The table below lists the lattice parameter a and density of 9 crystals with the Heusler structure, calculated with EAM in LAMMPS. The mean atomic mass listed in the table is not a calculated result. It follows directly from the chemical formula.

| crystal | a (Å) | density (g/cm³) | mean atomic mass (u) |
|---|---|---|---|
| ZrAlNi2 | 6.1814 | 6.6 | 58.9 |
| AlFeCo2 | 5.7935 | 6.9 | 50.2 |
| Fe2CoNi | 5.6797 | 8.3 | 57.3 |
| CoCuAg2 | 6.1441 | 9.7 | 84.6 |
| AlCu2Au | 6.1082 | 10.2 | 87.8 |
| TiTaFe2 | 6.0432 | 10.2 | 85.1 |
| TiTaMo2 | 6.4150 | 10.6 | 105.2 |
| TaCo2Ag | 6.0824 | 12.0 | 101.7 |
| Ta2CoMo | 6.3260 | 13.6 | 129.2 |

On the whole, the lattice parameter a is larger where the mean atomic mass is higher, though the tendency is not strict. TaCo2Ag and ZrAlNi2 run against this tendency. TaCo2Ag has the higher mean atomic mass of the two (101.7 u against 58.9 u), yet its lattice parameter a is smaller (6.0824 Å against 6.1814 Å). TiTaMo2 shows the largest lattice parameter a, 6.4150 Å, whereas Fe2CoNi shows the smallest, 5.6797 Å. Averaged over the 3 crystals that contain iron, the lattice parameter a is 5.8388 Å. For the others the average is 6.2095 Å.